### A table of band gap and volume per atom for crystals of three elements

Below are the band gap and volume per atom of 12 crystals of three elements. They come from AM05 calculations in Quantum ESPRESSO.

| crystal | band gap (eV) | volume per atom (Å³) |
|---|---|---|
| Na3TeF (Pm-3m) | 2.135 | 20.957 |
| HfSiO4 (Cmmm) | 1.830 | 10.206 |
| ZrGeC2 (P3m1) | 1.105 | 14.106 |
| AlInO3 (I4/mcm) | 0.854 | 9.957 |
| BaLiSb (P-6m2) | 0.635 | 31.259 |
| BaLiBi (P-6m2) | 0.341 | 32.953 |
| KZnAs (P-6m2) | 0.327 | 26.260 |
| MgHf3N4 (Pm-3m) | 0.000 | 11.112 |
| HfPtSi (Pnma) | 0.000 | 15.755 |
| TiNiSi2 (P4/mmm) | 0.000 | 12.370 |
| BaMoO3 (cubic perovskite) | 0.000 | 12.904 |
| LiOsO3 (R-3c) | 0.000 | 9.754 |

BaLiBi has the largest volume per atom, 32.953 Å³. LiOsO3 has the smallest volume per atom, 9.754 Å³. Here, knowing the volume per atom says little about the band gap. On average, the volume per atom is 25.705 Å³ for the 3 crystals that contain barium. For the rest, it is 14.497 Å³.

Band gaps calculated with AM05 tend to be too small.